The entries of the following table give the minimum direct gap and mean nearest-neighbour distance of 12 single layers, as computed with PBEsol in GPAW.

```
crystal    minimum direct gap (eV)  mean nearest-neighbour distance (Å)
GeSiO3                        4.62                                 1.83
InI3                          1.97                                 2.91
ZrIN                          1.77                                 2.44
ZnGeBr5Cl                     1.64                                 2.45
TaReSe2S2                     1.42                                 2.43
WMoTe3S                       1.31                                 2.55
AgSbBr4                       1.30                                 2.80
YSbTe2Se                      1.23                                 2.91
ZrHfP2F2                      0.89                                 2.31
MoS3                          0.76                                 2.19
CuSbBr4                       0.55                                 2.70
GaGeBiSe4                     0.39                                 2.63
```

The mean nearest-neighbour distance and the minimum direct gap do not appear to be related in any consistent way for these crystals.